I calculated the band gaps of 11 crystals with the antifluorite structure with r2SCAN, using VASP 6.6.1, and collected the results in the following table. For the geometry, structures that had previously been relaxed with PBEsol were used. No calculation was needed for the mean atomic mass, as it was obtained from the formula of each crystal.

```json
[
  {"crystal": "Li2O", "band gap (eV)": 5.74, "mean atomic mass (u)": 10.0},
  {"crystal": "Li2S", "band gap (eV)": 3.86, "mean atomic mass (u)": 15.3},
  {"crystal": "Mg2Si", "band gap (eV)": 0.44, "mean atomic mass (u)": 25.6},
  {"crystal": "Mg2Ge", "band gap (eV)": 0.43, "mean atomic mass (u)": 40.4},
  {"crystal": "Na2Se", "band gap (eV)": 2.70, "mean atomic mass (u)": 41.7},
  {"crystal": "Li2Te", "band gap (eV)": 2.88, "mean atomic mass (u)": 47.2},
  {"crystal": "Ti2Ni", "band gap (eV)": 0.00, "mean atomic mass (u)": 51.5},
  {"crystal": "Na2Te", "band gap (eV)": 2.71, "mean atomic mass (u)": 57.9},
  {"crystal": "Pd2Si", "band gap (eV)": 0.00, "mean atomic mass (u)": 80.3},
  {"crystal": "Ga2Pt", "band gap (eV)": 0.00, "mean atomic mass (u)": 111.5},
  {"crystal": "Ga2Au", "band gap (eV)": 0.00, "mean atomic mass (u)": 112.1}
]
```

Averaged over the 3 crystals that contain lithium, the band gap was 4.16 eV. For the other crystals it was 0.79 eV. Crystals with a higher mean atomic mass tended to have a smaller band gap. Li2Te and Mg2Si went against this. With 47.2 u, Li2Te had a higher mean atomic mass than Mg2Si, which had 25.6 u. Even so, the band gap of Li2Te, 2.88 eV, was larger than that of Mg2Si, 0.44 eV.